Listed below are 11 point defects in crystals that contain oxygen with their maximum atomic spin moment and gap between filled and empty levels. All values were computed with PBEsol+U using SIESTA. Prior to the calculations, each structure was relaxed using PBEsol.

| crystal | crystal structure | defect | max. spin moment of an atom (μB) | gap between filled and empty levels (eV) |
|---|---|---|---|---|
| Li4Co3OF8 | Cm | F vacancy (site 6 of 8), cell of 47 atoms | 2.72 | 0.938 |
| MgCoGeO4 | Imma | Sn-doped, cell of 28 atoms | 2.70 | 1.271 |
| K2NiO2 | I4/mmm | Cu interstitial, −1% biaxial strain in the (001) plane, cell of 26 atoms | 1.42 | 0.620 |
| LiMgVO4 | Cmcm | V vacancy, cell of 27 atoms | 1.27 | 0.156 |
| Mg4TiSiO8 | P3m1 | 4.17% F | 0.80 | 0.000 |
| ZrTi3O8 | Cm | Ti vacancy (site 3 of 3), cell of 35 atoms | 0.66 | 0.021 |
| ZnAg2O4 | I4_1/amd | Cu interstitial, cell of 29 atoms | 0.57 | 0.055 |
| ZrHfTi2O8 | P2 | Ti vacancy (site 2 of 2), cell of 23 atoms | 0.56 | 0.000 |
| ZnCdO2 | P3m1 | Cu-doped, −2.4% biaxial strain in the (0001) plane, cell of 36 atoms | 0.55 | 0.000 |
| TiO2 | P6_222 | Al-doped, cell of 27 atoms | 0.16 | 0.000 |
| LiTaO3 | R3c | Zr-doped, cell of 40 atoms | 0.08 | 0.000 |

Averaged over the 4 crystals that contain titanium, the gap between filled and empty levels is 0.005 eV. The remaining crystals average 0.434 eV. Where the gap between filled and empty levels is larger, the maximum atomic spin moment is mostly larger too. The trend does not hold for the Cu interstitial in ZnAg2O4 against Mg4TiSiO8 with 4.17% F. Although the Cu interstitial in ZnAg2O4 has a larger gap between filled and empty levels, 0.055 eV compared with 0.000 eV, its maximum atomic spin moment of 0.57 μB is smaller than the 0.80 μB of Mg4TiSiO8 with 4.17% F.